Using WC as implemented in PySCF 2.15.1, the band gap and ionisation energy were computed for 8 films that contain tellurium. The table summarizes these values. Structural relaxation was done separately, with PBE, before the properties were calculated.

```
crystal         crystal structure                     film  band gap (eV)  ionisation energy (eV)
Cd2TeSe(11-20)               P3m1                    6.8 Å           1.68                     5.4
Zn3TeSe2(110)                   –  12 Å, Te at the surface           1.29                     5.1
Hg2TeSe(11-20)               P3m1                    6.9 Å           1.14                     5.3
PbTe(110)               rock salt                    4.6 Å           1.11                     4.8
Ge2TeS(010)                    Cm                    4.0 Å           1.05                     4.9
Ge4SnTe4S(010)                 Cm                    6.3 Å           0.65                     4.9
GeSnTeS(010)                   Cm                    6.3 Å           0.51                     4.6
Pb3TeSe2(010)                C2/m                   20.2 Å           0.33                     4.7
```

The ionisation energy and the band gap tend to rise together: most crystals with a higher ionisation energy also have a larger band gap. The comparison of Ge4SnTe4S(010) with PbTe(110) runs against this pattern. Although Ge4SnTe4S(010) has a higher ionisation energy (4.9 eV versus 4.8 eV), its band gap of 0.65 eV is smaller than that of PbTe(110) (1.11 eV).